For 8 crystals of four elements, formation energy, Debye temperature and elastic constant C33 were calculated with WC in SIESTA 5.4.2 and are tabulated below.

| crystal | structure | formation energy (eV/atom) | elastic Debye temperature (K) | C33 (GPa) |
|---|---|---|---|---|
| ZnAlPSe | R3m | -0.5904 | 369.40 | 140.1 |
| ZnCu2SiS4 | I-4 | -0.6634 | 377.59 | 125.8 |
| Cd2PbSe2S | P-3m1 | -0.5703 | 239.28 | 104.5 |
| ZnAlSbSe | R3m | -0.3347 | 264.06 | 101.9 |
| Cu2HgSiSe4 | I-42m | -0.2417 | 218.74 | 83.8 |
| MgHgSn2As4 | I-4 | -0.1527 | 210.24 | 70.0 |
| Cu2HgSiTe4 | I-42m | -0.0057 | 194.34 | 66.2 |
| MgHgPb2As4 | I-4 | 0.0050 | 169.79 | 60.2 |

Broadly, a crystal with a higher formation energy has a lower elastic constant C33. Compared with ZnCu2SiS4, ZnAlPSe has a higher formation energy (-0.5904 eV/atom, -0.6634 eV/atom) and still a higher elastic constant C33 (140.1 GPa, 125.8 GPa). Mean elastic constant C33: 70.0 GPa for the 4 crystals that contain mercury, 118.1 GPa for the others. The elastic constant C33 spans from 60.2 GPa for MgHgPb2As4 to 140.1 GPa for ZnAlPSe.